## Computed lattice parameters a for crystals of space group Im-3m that contain nitrogen

Using PBE in VASP, we calculated the lattice parameters a of 8 crystals of space group Im-3m that contain nitrogen, and the results are listed below. Mean atomic mass needs no calculation of the crystal. It is fixed by the formula.

| crystal | mean atomic mass (u) | a (Å) |
|---|---|---|
| Al6N | 25 | 6.470 |
| Na4N | 21 | 6.044 |
| Si7N | 26 | 6.000 |
| La3N | 108 | 5.818 |
| Hf4N | 146 | 5.706 |
| Ta4N | 148 | 5.496 |
| B6N | 11 | 4.895 |
| C4N | 12 | 4.195 |

At the top end of the lattice parameter a range sits Al6N with 6.470 Å, and at the bottom end sits C4N with 4.195 Å. No clear pattern connects lattice parameter a with mean atomic mass across the table.